# Bulk modulus and volume per atom across crystals that contain copper

This memo reports bulk modulus and volume per atom for 7 crystals that contain copper. All values come from PET-MAD-S 1.6 calculations in UPET.

```
crystal,structure,bulk modulus (GPa),volume per atom (Å³)
Ti4Cu3Ag,Amm2,124,14.84
CuS,zinc blende,94,17.23
Cu2SeS,P3m1,85,18.59
ScCu,CsCl type,83,17.05
CuAu2Sn3,P-3m1,81,21.48
CaMgCuS3,P-62m,64,20.70
CuAg3Sb4S8,Pm,36,23.16
```

A higher bulk modulus usually goes with a smaller volume per atom in this set. CuS and ScCu go the other way. CuS has the higher bulk modulus, 94 GPa against 83 GPa, and still its volume per atom is larger, 17.23 Å³ against 17.05 Å³. Averaged over the 4 crystals that contain sulfur, the bulk modulus is 70 GPa. The other crystals average 96 GPa. The bulk modulus ranges from 36 GPa for CuAg3Sb4S8 up to 124 GPa for Ti4Cu3Ag.